Calculated values, RPBE in PySCF 2.15.1: Fermi velocities for 6 crystals that contain niobium, one row per crystal. Geometries: relaxed earlier with PBE, then kept fixed for these calculations. The mean atomic mass is fixed by the formula, so it is not part of the calculated results.

| crystal | mean atomic mass (u) | mean Fermi velocity (×10⁵ m/s) |
|---|---|---|
| NbW (CsCl type) | 138.4 | 7.925 |
| NbMo (Cmmm) | 94.4 | 7.678 |
| NbW (Cmmm) | 138.4 | 7.217 |
| TaNbSi2 (Amm2) | 82.5 | 6.894 |
| NbW (P2_1/m) | 138.4 | 6.223 |
| NbW (R-3m) | 138.4 | 4.861 |

I get the lowest Fermi velocity for NbW (R-3m) (4.861 ×10⁵ m/s) and the highest Fermi velocity for NbW (CsCl type) (7.925 ×10⁵ m/s). In these crystals the Fermi velocity and the mean atomic mass look unrelated.